The 8 crystals of space group R-3m below are listed with their density, mean nearest-neighbour distance, c-axis phonon-limited resistivity at 300 K and density of states near the Fermi level, computed by PBEsol in the unnamed code.

```
crystal  density (g/cm³)  mean nearest-neighbour distance (Å)  c-axis phonon-limited resistivity at 300 K (μΩ cm)  DOS within 0.2 eV of the Fermi level (states/eV per atom)
Lu                  10.7                                 3.34                                                45.8                                                        1.4
Li5Cd2               3.5                                 2.81                                                14.1                                                        0.4
In2AsP               6.5                                 2.76                                                27.3                                                        0.5
Li5Zn2               2.5                                 2.66                                                16.3                                                        0.4
Ti3Mo2               7.1                                 2.63                                                33.0                                                        1.3
AlInP2               4.7                                 2.58                                                38.2                                                        0.5
YSi2                 3.9                                 2.58                                                24.8                                                        0.4
Hf3C2               12.8                                 2.25                                                29.5                                                        0.4
```

Of the crystals listed, Lu has the highest c-axis phonon-limited resistivity at 300 K (45.8 μΩ cm) and Li5Cd2 the lowest (14.1 μΩ cm). A higher density of states near the Fermi level mostly goes with a higher c-axis phonon-limited resistivity at 300 K in these crystals. A deviation: In2AsP has density of states near the Fermi level 0.5 states/eV per atom and c-axis phonon-limited resistivity at 300 K 27.3 μΩ cm, while Hf3C2 has density of states near the Fermi level 0.4 states/eV per atom and c-axis phonon-limited resistivity at 300 K 29.5 μΩ cm. Although the density of states near the Fermi level of In2AsP is higher, its c-axis phonon-limited resistivity at 300 K is lower.